Maximum zone-centre phonon frequency without LO shift, mean nearest-neighbour distance and minimum optical phonon frequency of crystals that contain sulfur

Calculated values of maximum zone-centre phonon frequency without LO shift, mean nearest-neighbour distance and minimum optical phonon frequency for 8 crystals that contain sulfur follow. Method: PET-MAD-S 1.6. Program: UPET.

| crystal | structure | max. phonon at Γ, no LO shift (cm⁻¹) | mean nearest-neighbour distance (Å) | min. optical phonon at Γ (cm⁻¹) |
|---|---|---|---|---|
| Cu2S | Pn-3m | 425.9 | 2.1314 | −45.13 |
| Mg2Zn3Se2S3 | R3m | 392.6 | 2.3962 | 36.80 |
| Mg4CdSe4S | Imm2 | 356.1 | 2.5354 | 47.55 |
| AuSbS2 | P3m1 | 355.3 | 2.3955 | −77.41 |
| Zn4SeS3 | Pmm2 | 327.4 | 2.3491 | 70.24 |
| Zn2Cd3Se2S3 | Cm | 310.9 | 2.4444 | 38.61 |
| Cd2Hg5S7 | R3m | 285.3 | 2.5587 | 14.07 |
| Cd3TeS2 | P-3m1 | 255.8 | 2.7912 | 52.89 |

Of these crystals, Cd3TeS2 has the largest mean nearest-neighbour distance, at 2.7912 Å, and Cu2S the smallest mean nearest-neighbour distance, at 2.1314 Å. Crystals with a larger mean nearest-neighbour distance mostly have a lower maximum zone-centre phonon frequency without LO shift. Against this, Mg2Zn3Se2S3 has a larger mean nearest-neighbour distance than Zn4SeS3 (2.3962 Å against 2.3491 Å) but a higher maximum zone-centre phonon frequency without LO shift (392.6 cm⁻¹ against 327.4 cm⁻¹). A negative phonon frequency in the table represents an imaginary mode, so the structure is unstable in its present form.